Density and volume per atom for a set of crystals of space group R-3m

Calculations with PBEsol in CP2K gave the density and volume per atom of the 8 crystals of space group R-3m in this table.

| crystal | density (g/cm³) | volume per atom (Å³) |
|---|---|---|
| Sr4CdHgGe2 | 5.634 | 29.8 |
| SnPbSe2 | 7.083 | 28.4 |
| Pb2SeS | 7.760 | 28.1 |
| Al3Rh | 5.013 | 15.2 |
| Ti2Co3Ir3 | 13.815 | 12.8 |
| MgZrN2 | 5.137 | 11.6 |
| MgHfN2 | 8.545 | 11.2 |
| MgTiN2 | 4.220 | 9.9 |

- The density gives no clear guide to the volume per atom here.
- Divide the mean atomic mass (u) by the volume per atom (Å³) and multiply by 1.6605. The result is the density in g/cm³.
- The 3 crystals that contain magnesium have a mean volume per atom of 10.9 Å³, the others one of 22.9 Å³.